**Net spin moments per atom of crystals that contain arsenic**

For this exercise I calculated the net spin moments per atom of 12 crystals that contain arsenic with LDA, running VASP, and collected the results in the table below. For the structures themselves I relied on a prior relaxation with PBE. I did not calculate the mean atomic mass. It comes directly from the chemical formula.

```
crystal      structure  mean atomic mass (u)  net moment per atom (μB)
Mn3SnAs           R-3m                 71.69                       0.0
CoAs              Pnma                 66.93                       0.0
BaCoNiAs2        I-4m2                 80.96                       0.1
BaCo2As2        I4/mmm                 81.01                       0.2
CaCo2As2        I4/mmm                 61.56                       0.3
CsCrAs2Te7          C2                111.63                       0.3
CsCrAsPTe7          P1                107.64                       0.3
FeNi2AsO6           R3                 34.41                       0.5
NaMnAsO4          Pnma                 30.98                       0.7
VMnAs2           P-3m1                 63.93                       0.7
Mn3Co3SbAsP        P-6                 63.25                       1.0
MnCdAsI           P3m1                 92.29                       1.1
```

The mean atomic mass and net spin moment per atom columns show no clear relation to each other.